For 10 crystals that contain tungsten, minimum direct gap and formation energy were calculated with Quantum ESPRESSO 7.5 at the rev-vdW-DF2 level, and the results are collected below. As for the mean atomic mass, it is given by the formula rather than computed.

```
crystal,mean atomic mass (u),minimum direct gap (eV),formation energy (eV/atom)
WMo3S8 (P-6m2),60.68,1.5,-1.0205
WMoTe2S2 (P3m1),99.85,1.3,-0.4828
WMoS4 (Cc),68.01,1.1,-1.0131
WMoSe4 (Pmma),99.28,1.1,-0.6201
W3MoTeSe7 (P3m1),110.66,1.0,-0.5045
W2Te3Se (C2/m),138.24,0.9,-0.1368
WTeSe (Pnnm),130.14,0.9,-0.2733
WMoTe4 (Pmmn),131.70,0.8,-0.1223
W4Te7S (Cm),138.38,0.8,-0.1159
WMo3Te7Se (P3m1),120.32,0.6,-0.2404
```

With some exceptions, the crystals whose formation energy is higher show a smaller minimum direct gap. For WMoTe2S2 and WMoS4, things go the other way: WMoTe2S2 leads in formation energy with -0.4828 eV/atom against -1.0131 eV/atom, but its minimum direct gap is larger, at 1.3 eV compared with 1.1 eV. For WMo3S8 and WMoS4, the formation energy is about the same (-1.0205 eV/atom, -1.0131 eV/atom), while the minimum direct gap differs clearly (1.5 eV, 1.1 eV). The 7 crystals that contain tellurium have a mean minimum direct gap of 0.9 eV, and the others one of 1.2 eV.